Debye temperature, bulk modulus and maximum zone-centre phonon frequency without LO shift of crystals that contain lithium

I calculated the Debye temperature, bulk modulus and maximum zone-centre phonon frequency without LO shift of 8 crystals that contain lithium with PET-MAD-S 1.6+D3(BJ) in UPET 0.3.1, and the table below lists the results.

```
crystal    structure  elastic Debye temperature (K)  bulk modulus (GPa)  max. phonon at Γ, no LO shift (cm⁻¹)
NaLiSe        P4/nmm                         316.54                  31                                376.84
Li5Br2Cl3       R-3m                         359.89                  34                                393.87
Li2AgPSe4      I-42m                         207.92                  38                                425.48
LiMoBiO6        Imma                         488.33                  94                                927.29
LiWBiO6         Imma                         458.03                  99                                970.35
LiHfAlPd       F-43m                         363.96                 125                                412.56
Li2BiSbO6         R3                         537.90                 130                                736.39
LiWAsO6         Imma                         617.71                 139                                958.88
```

Of all entries, LiWAsO6 comes out with the highest bulk modulus (139 GPa), while NaLiSe has the lowest (31 GPa). Crystals with a higher Debye temperature mostly have a higher bulk modulus as well, though not without exceptions. Compare LiMoBiO6 with LiHfAlPd: the first has the higher Debye temperature (488.33 K against 363.96 K) and still the lower bulk modulus (94 GPa against 125 GPa). Mean bulk modulus: 116 GPa over the 4 crystals that contain oxygen, 57 GPa over the rest. A similar Debye temperature does not mean a similar bulk modulus here: Li5Br2Cl3 has 359.89 K and 34 GPa, LiHfAlPd has 363.96 K and 125 GPa.